**Computed change in volume per atom, distance to the site's neighbours and maximum gap near the Fermi level of point defects in crystals that contain zinc**

Calculations with r2SCAN in VASP 6.6.1 gave change in volume per atom, distance to the site's neighbours and maximum gap near the Fermi level for 9 point defects in crystals that contain zinc. The table collects the results.

| crystal | crystal structure | defect | change in volume (%) | mean distance to neighbours (Å) | max. gap near the Fermi level (eV) |
|---|---|---|---|---|---|
| ZnSiAs2 | I-42d | Bi-doped, cell of 32 atoms | 3.366 | 2.738 | 0.255 |
| MgZnSe2 | P3m1 | 5.56% Sb | 1.525 | 2.706 | 1.173 |
| ZnCdO2 | R3m | Cl-doped, cell of 28 atoms | 3.680 | 2.530 | 0.370 |
| ZnCdTe2 | P3m1 | P-doped, cell of 36 atoms | −2.131 | 2.494 | 1.219 |
| K4ZnAs2 | R-3m | Au-doped, cell of 28 atoms | 0.029 | 2.425 | 0.873 |
| Mg4ZnO5 | R-3m | Sb-doped, cell of 40 atoms | 4.334 | 2.312 | 2.626 |
| MgZn2O3 | R3 | Sn-doped, cell of 24 atoms | 3.829 | 2.289 | 1.632 |
| Mg4Zn3O7 | R3m | 8.33% Ag | 1.928 | 2.260 | 1.693 |
| MgZnO2 | P3m1 | Ga-doped, cell of 36 atoms | 0.837 | 1.891 | 2.228 |

At 2.626 eV, Sb-doped Mg4ZnO5 has the largest maximum gap near the Fermi level in the table. At the other end stands Bi-doped ZnSiAs2, with 0.255 eV. The table shows a tendency. As the maximum gap near the Fermi level grows, the distance to the site's neighbours mostly falls. The tendency fails for Sb-doped Mg4ZnO5 and Mg4Zn3O7 with 8.33% Ag. The maximum gap near the Fermi level is 2.626 eV for Sb-doped Mg4ZnO5 and 1.693 eV for Mg4Zn3O7 with 8.33% Ag. The distance to the site's neighbours is 2.312 Å for Sb-doped Mg4ZnO5 and 2.260 Å for Mg4Zn3O7 with 8.33% Ag, so that of Sb-doped Mg4ZnO5 is larger. Split the table by whether the crystals contain magnesium. The 5 that do have a mean maximum gap near the Fermi level of 1.870 eV. The others have a mean of 0.679 eV.